## Computed bulk modulus, density and shear modulus across crystals of space group I4mm

This brief covers 12 crystals of space group I4mm. Their bulk modulus, density and shear modulus were calculated with PET-MAD-S 1.6, run in UPET 0.3.1.

```
crystal       bulk modulus (GPa)  density (g/cm³)  shear modulus (GPa)
In4BiP3                     34.1             6.19                 13.7
NbW2Si5Ge                  182.7             8.91                157.6
AlGaInN3                   192.0             6.45                103.3
Na4MgTe2BrCl                26.0             3.41                 15.5
InCu2Au2Sn                  96.2            11.63                 22.7
Zr3HfIn4N8                 196.4             8.56                121.3
Ti3Cu4W                    151.2             8.65                 54.6
ScIrSi3                    133.8             6.64                 36.2
BaCa3Cl4F4                  48.0             3.46                 20.1
Ba4BiSb                     24.6             5.57                 16.7
SrPd2GeAs                   80.6             7.50                 33.2
Ta2W2Mo                    187.4            16.49                 77.7
```

On the whole, the bulk modulus rises with the density. For InCu2Au2Sn and AlGaInN3 the order is different: InCu2Au2Sn has the higher density (11.63 g/cm³ versus 6.45 g/cm³), while its bulk modulus (96.2 GPa) is lower than that of AlGaInN3 (192.0 GPa).